## Computed density and mean nearest-neighbour distance of crystals that contain nickel

For 16 crystals that contain nickel, density and mean nearest-neighbour distance were calculated with EAM in LAMMPS 22 Jul 2025 and are given in the table. The mean atomic mass was not calculated but followed from the formula.

\begin{tabular}{lrrr}
\hline
crystal & mean atomic mass (u) & density (g/cm³) & mean nearest-neighbour distance (Å) \\
\hline
Fe5Ni (P-3m1) & 56.32 & 8.014 & 2.536 \\
Fe4Ni (C2/m) & 56.41 & 8.255 & 2.414 \\
AlNiCuAg (F-43m) & 64.27 & 7.450 & 2.650 \\
Fe2Co2NiPd (P3m1) & 65.78 & 9.111 & 2.519 \\
Fe3Co2Ni6Pt (Pm) & 69.39 & 10.255 & 2.481 \\
NiCu2Ag (P4mm) & 73.41 & 9.138 & 2.575 \\
ZrNi (CsCl type) & 74.96 & 7.955 & 2.729 \\
CoNi6Pt (Pmm2) & 75.77 & 11.285 & 2.472 \\
Co3Ni3Pd4 (Cm) & 77.86 & 10.127 & 2.538 \\
CoNi2Pd3 (Amm2) & 82.60 & 10.367 & 2.597 \\
NiCu9Pt2 (P4/mmm) & 85.06 & 12.085 & 2.534 \\
NiCu2Pt (Pmm2) & 95.22 & 13.438 & 2.512 \\
Ni2Pt (P2/m) & 104.16 & 14.586 & 2.508 \\
NiPt2 (CdI2 type) & 149.62 & 18.319 & 2.597 \\
NiPtW2 (Pmmm) & 155.36 & 16.980 & 2.704 \\
NiPt3W (Cm) & 165.55 & 18.809 & 2.666 \\
\hline
\end{tabular}

In most pairs of crystals, the one with the higher mean atomic mass also had the higher density. The comparison of ZrNi with Fe2Co2NiPd ran the other way. With 74.96 u against 65.78 u, ZrNi had the higher mean atomic mass, yet its density of 7.955 g/cm³ was lower than the 9.111 g/cm³ of Fe2Co2NiPd. Compared with Fe2Co2NiPd, the crystal ZrNi had the heavier atoms and still the lower density. This followed from density being mean atomic mass over volume per atom: the atoms of ZrNi took up 15.6 Å³ each and those of Fe2Co2NiPd 12.0 Å³. Of the crystals listed, 8 contain platinum. Their mean density was 14.470 g/cm³, that of the others 8.802 g/cm³.